### Calculated density of states near the Fermi level, mean nearest-neighbour distance and density of crystals that contain tantalum

The density of states near the Fermi level, mean nearest-neighbour distance and density of 10 crystals that contain tantalum were calculated with VASP at the LDA level and are collected in the table. Note on the columns: the mean atomic mass is taken from the formula, not calculated.

| crystal | structure | DOS within 0.2 eV of the Fermi level (states/eV per atom) | mean atomic mass (u) | mean nearest-neighbour distance (Å) | density (g/cm³) |
|---|---|---|---|---|---|
| Ta5Mo3 | R32 | 1.070 | 149 | 2.622 | 14.76 |
| TaSi | P6_3/mmc | 0.815 | 105 | 2.463 | 8.65 |
| Ta2GeSnC2 | P3m1 | 0.553 | 96 | 2.160 | 9.67 |
| TaMo4 | I4/m | 0.482 | 113 | 2.709 | 12.10 |
| TaWC2 | R-3m | 0.373 | 97 | 2.182 | 15.41 |
| Zr2Ta2SiC3 | R3m | 0.325 | 76 | 2.281 | 9.65 |
| TiTaNbC3 | P3m1 | 0.318 | 60 | 2.180 | 9.44 |
| ZrTaAlC | P6_3mc | 0.312 | 78 | 2.359 | 8.53 |
| BaTaO3 | cubic perovskite | 0.225 | 73 | 2.191 | 9.18 |
| TaO2 | I4_1/amd | 0.218 | 71 | 1.995 | 10.31 |

Of these crystals, Ta5Mo3 has the highest density of states near the Fermi level, at 1.070 states/eV per atom, whilst TaO2 has the lowest density of states near the Fermi level, at 0.218 states/eV per atom. The density of states near the Fermi level generally follows the mean atomic mass: where one is higher, the other is usually higher. Compare BaTaO3 and TiTaNbC3: 73 u against 60 u for the mean atomic mass, but 0.225 states/eV per atom against 0.318 states/eV per atom for the density of states near the Fermi level, so the density of states near the Fermi level of BaTaO3 is lower despite its higher mean atomic mass.